We calculate the outward shift of the neighbours and maximum shift of a host atom of 11 carbon vacancies. We use PBE and run the calculations in GPAW 26.7.0. The table below shows the results.

```
crystal    crystal structure                                               defect  mean outward shift of neighbours (Å)  max. shift of a host atom (Å)
Ge4SnC                  P3m1                          C vacancy, cell of 23 atoms                                 -1.19                           1.19
Ga4C                    R-3m            C vacancy (2-fold site), cell of 29 atoms                                  0.91                           0.91
TaSiC2                  P3m1            C vacancy (site 6 of 6), cell of 35 atoms                                  0.02                           0.58
Si3GeC2                   C2            C vacancy (site 2 of 3), cell of 35 atoms                                  0.08                           0.45
GeC3                   P-4m2            C vacancy (next to 2 C), cell of 31 atoms                                  0.34                           0.35
SiGe2C3                   Cm            C vacancy (site 1 of 3), cell of 35 atoms                                  0.20                           0.28
SiC4                     R3m            C vacancy (site 1 of 8), cell of 39 atoms                                  0.18                           0.26
Si2GeC3                 P3m1  C vacancy (next to 1 Ge and 3 Si), cell of 23 atoms                                  0.04                           0.16
Ge4SnC3                 P3m1            C vacancy (site 3 of 3), cell of 31 atoms                                  0.16                           0.16
Zr4ZnGeC2              P-6m2                          C vacancy, cell of 31 atoms                                  0.06                           0.10
TaNb2C3                P-3m1  C vacancy (next to 3 Nb and 3 Ta), cell of 23 atoms                                  0.04                           0.04
```

We find no clear link between the maximum shift of a host atom and the outward shift of the neighbours in these crystals. At the top of the maximum shift of a host atom scale stands the C vacancy in Ge4SnC, with 1.19 Å. At the bottom stands the C vacancy in TaNb2C3, with 0.04 Å.